Listed below are the minimum direct gaps of 14 crystals of three elements, as calculated using PBE and the GPAW 26.7.0 code. The structures entering these calculations had been optimized with PBE+D3(BJ). The mean atomic mass was obtained from the formula and not from the calculations.

```
crystal   structure  minimum direct gap (eV)  mean atomic mass (u)
CdPtF6         R-3m                      2.4                 52.68
Mo2SeS3        P3m1                      1.3                 61.18
TiPtS4         P2/m                      0.3                 61.86
GaAuCl4        C2/m                      1.3                 68.08
TiPbN2         P3m1                      0.5                 70.77
Mo2Se3S       P-3m1                      1.4                 76.81
Mo4Se7S          Pm                      1.0                 80.72
ZrPbN2         P3m1                      1.0                 81.61
Sn3Se4S2       P3m1                      0.9                 81.79
Ga2TeSe         R3m                      0.3                 86.50
Hf3Se2S4         Cm                      0.7                 91.29
HfSeS        P6_3mc                      1.5                 96.51
W4Se5S3        P3m1                      1.3                102.20
HfPbN2         P3m1                      1.1                103.43
```

No clear relation between the mean atomic mass and the minimum direct gap is apparent in these data. Comparable values of the mean atomic mass (61.18 u for Mo2SeS3, 61.86 u for TiPtS4) are accompanied by distinctly different values of the minimum direct gap (1.3 eV and 0.3 eV). Replacing one element by the next member of its group raises the minimum direct gap each time: TiPbN2 0.5 eV, ZrPbN2 1.0 eV, HfPbN2 1.1 eV.